Calculated values of Poisson's ratio and density for crystals of space group P3m1

Using UPET with PET-OMat-S, the Poisson's ratio and density were calculated for 12 crystals of space group P3m1, and the table below presents them side by side.

| crystal | Poisson's ratio | density (g/cm³) |
|---|---|---|
| VW3N4 | 0.41 | 11.74 |
| Ta2CoCuSn2 | 0.33 | 11.69 |
| TaNbMo2C2 | 0.30 | 10.16 |
| TaCrN2 | 0.40 | 9.05 |
| AlCuAg2 | 0.39 | 8.05 |
| HgCdTe2 | 0.32 | 6.43 |
| CdHgSeS | 0.36 | 6.19 |
| GeSn3C2 | 0.30 | 6.18 |
| Al2GaIn3N6 | 0.29 | 5.67 |
| AlGa2Sb2P | 0.25 | 4.52 |
| AlGaInP3 | 0.26 | 3.72 |
| Al2AsP | 0.26 | 2.99 |

The table suggests that the Poisson's ratio follows the density in the same direction, so that a higher density generally goes along with a higher Poisson's ratio. A counterexample is provided by TaNbMo2C2, whose density of 10.16 g/cm³ is higher than the 6.19 g/cm³ of CdHgSeS, while its Poisson's ratio (0.30) is nevertheless lower than the 0.36 of CdHgSeS.